We calculated the maximum atomic spin moments of 7 crystals that contain hafnium with HSEsol in the unnamed plane-wave code. The results are collected in the table. The crystal structures were relaxed beforehand with PBEsol. Only the chemical formula is needed for the mean atomic mass, so it is not a result of the calculations.

```
crystal,max. spin moment of an atom (μB),mean atomic mass (u)
Hf3Nb2Cr3N8 (Pm),2.3,61.8
KEuHfNbO6 (F-43m),6.9,55.8
KEuHfNbO6 (P4/nmm),6.8,55.8
Sr2HfRuO6 (I4/m),1.2,55.1
ZrHfV2N4 (P4/mmm),1.6,53.5
ZrHfMo2O8 (C222),1.1,49.1
HfVO4 (Pmc2_1),0.8,48.9
```

The mean atomic mass and the maximum atomic spin moment tend to rise together: a higher mean atomic mass usually comes with a larger maximum atomic spin moment. Hf3Nb2Cr3N8 and KEuHfNbO6 (F-43m) run against this tendency. The mean atomic mass is 61.8 u for Hf3Nb2Cr3N8 and 55.8 u for KEuHfNbO6 (F-43m), but the maximum atomic spin moment of Hf3Nb2Cr3N8, 2.3 μB, is smaller than that of KEuHfNbO6 (F-43m), 6.9 μB. Calculations of this kind cannot tell whether each of these crystals can be prepared, and some of them exist only on paper.